# Mean nearest-neighbour distance and density of crystals that contain cadmium

I ran SevenNet-l3i5 calculations in SevenNet for 13 crystals that contain cadmium, and the table collects their mean nearest-neighbour distance and density. The mean atomic mass needs no calculation and follows directly from each formula.

\begin{tabular}{lrrr}
\hline
crystal & mean nearest-neighbour distance (Å) & density (g/cm³) & mean atomic mass (u) \\
\hline
Mg3CdF8 (P2/m) & 2.033 & 3.7 & 28 \\
Zn3CdS4 (Amm2) & 2.369 & 4.0 & 55 \\
CdZnS2 (R3m) & 2.412 & 4.3 & 60 \\
CdGeAs2 (Amm2) & 2.517 & 5.2 & 84 \\
MgZn3CdO5 (Cm) & 2.018 & 5.2 & 41 \\
Ba2Sr3CdO6 (Pmm2) & 2.548 & 5.6 & 62 \\
MgCd4O5 (Cm) & 2.135 & 5.7 & 55 \\
Zn3CdO4 (P-43m) & 2.041 & 5.7 & 47 \\
ZnCdO2 (P-4m2) & 2.071 & 6.0 & 52 \\
CdSn2Te3 (P-3m1) & 3.141 & 6.4 & 122 \\
CdAuP3 (C2/m) & 2.329 & 6.5 & 80 \\
CdSnO3 (Pnma) & 2.134 & 7.3 & 56 \\
Ta2Cd2O7 (Fd-3m) & 2.067 & 8.0 & 64 \\
\hline
\end{tabular}

I see a general tendency for a higher mean atomic mass to go with a larger mean nearest-neighbour distance. Ta2Cd2O7 does not fit the trend. Compared with Zn3CdS4, its mean atomic mass is higher (64 u against 55 u), while its mean nearest-neighbour distance is smaller (2.067 Å against 2.369 Å).